### Results for crystals that contain beryllium: formation energy and birefringence

This memo collects calculated formation energy and birefringence for 9 crystals that contain beryllium. The calculations were run with PBE in Quantum ESPRESSO 7.5.

```
crystal,structure,formation energy (eV/atom),"birefringence, extraordinary less ordinary index"
NaBeAs,half-Heusler,-0.0869,0.000
BeSe,wurtzite,-0.7920,0.031
Be2AlN2Cl,P-6m2,-0.7975,0.105
BeS,zinc blende,-1.0769,0.000
ZnBeO2,P3m1,-1.9157,0.056
BeF2,fluorite,-2.3400,0.000
BeF2,rutile,-2.9481,0.014
BeF2,P6_222,-3.2569,0.002
BeF2,P3_121,-3.2580,0.003
```

Averaged over the 4 crystals that contain fluorine, the birefringence is 0.005, compared with 0.038 for the rest. In this table, the birefringence and the formation energy show no clear relation to each other.